## Mean nearest-neighbour distance and density of states near the Fermi level across sheets that contain tungsten

This table covers 7 sheets that contain tungsten. Their mean nearest-neighbour distance and density of states near the Fermi level were calculated in VASP at the PBEsol level.

| crystal | mean nearest-neighbour distance (Å) | DOS within 0.2 eV of the Fermi level (states/eV per atom) |
|---|---|---|
| CrWO6 | 1.72 | 0.14 |
| WSnSeS3 | 2.45 | 0.23 |
| NbW3SeS7 | 2.41 | 0.36 |
| PtWTe2Se2 | 2.53 | 0.45 |
| ReWSe2S2 | 2.42 | 0.45 |
| Nb2W2Te3SeS4 | 2.50 | 0.67 |
| CrWSn2Te6 | 2.74 | 0.73 |

Of all entries, CrWSn2Te6 has the largest mean nearest-neighbour distance, at 2.74 Å, and CrWO6 the smallest, at 1.72 Å. Crystals with a larger mean nearest-neighbour distance tend to have a higher density of states near the Fermi level as well. WSnSeS3 runs against this trend: its mean nearest-neighbour distance is larger than that of NbW3SeS7 (2.45 Å against 2.41 Å), yet its density of states near the Fermi level, at 0.23 states/eV per atom, is lower than the 0.36 states/eV per atom of NbW3SeS7.